**Computed volume per atom, Poisson's ratio and Young's modulus for selected crystals that contain germanium**

For this exercise, the volume per atom, Poisson's ratio and Young's modulus of 8 crystals that contain germanium were calculated with PET-OMat-S, using UPET, and collected in the table below.

| crystal | volume per atom (Å³) | Poisson's ratio | Young's modulus (GPa) |
|---|---|---|---|
| Ge3PbTe2SeS (Pm) | 27.5 | 0.29 | 38.5 |
| Si2Ge5C (P-42m) | 19.6 | 0.23 | 131.4 |
| TaVMo8Si3Ge3 (C2) | 14.8 | 0.28 | 280.3 |
| WMoSi2Ge2 (Amm2) | 14.5 | 0.20 | 329.0 |
| Si4GeSnPbC5 (Cm) | 14.1 | 0.22 | 233.7 |
| Be2SiGeAs4 (I-4) | 19.8 | 0.21 | 126.7 |
| Fe3GePb2 (P-6m2) | 18.1 | 0.28 | 92.7 |
| LaAlAu3Ge (P2/m) | 20.6 | 0.35 | 81.1 |

The Poisson's ratio was highest for LaAlAu3Ge and lowest for WMoSi2Ge2, with values of 0.35 and 0.20. When the crystals were compared by Young's modulus and by Poisson's ratio, a higher Young's modulus was mostly matched by a lower Poisson's ratio. One exception was TaVMo8Si3Ge3. Its Young's modulus of 280.3 GPa was higher than the 126.7 GPa of Be2SiGeAs4, but its Poisson's ratio of 0.28 was higher than the 0.21 of Be2SiGeAs4. We split the table into the 5 crystals that contain silicon and the others. The mean Poisson's ratio was 0.23 for the first group and 0.31 for the second.